# The basal-plane Drude plasma energy, c-axis product of resistivity and mean free path and formation energy of crystals of space group P4/nmm

The following table lists 6 crystals of space group P4/nmm together with their basal-plane Drude plasma energy, c-axis product of resistivity and mean free path and formation energy, values that were obtained from PBE calculations carried out in VASP. It should be kept in mind that the mean atomic mass is determined by the formula and is not an outcome of the calculations.

\begin{tabular}{lrrrr}
\hline
crystal & basal-plane Drude plasma energy (eV) & c-axis product of resistivity and mean free path (×10⁻¹⁶ Ω m²) & mean atomic mass (u) & formation energy (eV/atom) \\
\hline
PdMoGe & 6.25 & 18.713 & 92 & -0.099 \\
NiPdGe & 3.27 & 33.168 & 79 & -0.454 \\
TiCd & 4.36 & 20.459 & 80 & -0.061 \\
AgIr & 5.24 & 19.737 & 150 & 0.189 \\
AgMo & 5.27 & 9.515 & 102 & 0.417 \\
NiPd & 5.96 & 9.867 & 83 & 0.013 \\
\hline
\end{tabular}

Within this set, AgMo has the highest formation energy, at 0.417 eV/atom, whereas NiPdGe has the lowest formation energy, at −0.454 eV/atom. The formation energy and the mean atomic mass broadly move together in this set, so that crystals with a higher formation energy mostly show a higher mean atomic mass as well. The comparison between TiCd and PdMoGe does not fit this picture. The formation energy of TiCd is −0.061 eV/atom, higher than the −0.099 eV/atom of PdMoGe, but the mean atomic mass of TiCd is lower, at 80 u compared with 92 u. For the 3 crystals that contain palladium, the formation energy averages −0.180 eV/atom, whereas for the remaining crystals it averages 0.182 eV/atom.